Table of work function and mean nearest-neighbour distance for films that contain copper

For 7 films that contain copper, the table gives the work function and mean nearest-neighbour distance as calculated with r2SCAN in VASP.

```
crystal        crystal structure    film  work function (eV)  mean nearest-neighbour distance (Å)
CuRhO2(11-20)               R-3m   4.6 Å                4.71                               1.8580
ZrCuSiP(100)              P4/nmm   3.6 Å                4.75                               2.3714
Al2Cu(101)                I4/mcm   7.5 Å                4.58                               2.4800
Cu6Ag(001)                  C2/m  17.2 Å                4.32                               2.5131
Al3CuRu(110)                I4mm   6.6 Å                4.60                               2.5413
Ti2AlCu(110)                Pmmm   6.9 Å                4.32                               2.6579
CuAg2Sn(100)                Pmmn   6.9 Å                4.53                               2.8269
```

In most cases, a crystal with a larger work function has a smaller mean nearest-neighbour distance. Not all crystals follow this. CuAg2Sn(100) has a larger work function than Cu6Ag(001) (4.53 eV against 4.32 eV) but a larger mean nearest-neighbour distance (2.8269 Å against 2.5131 Å).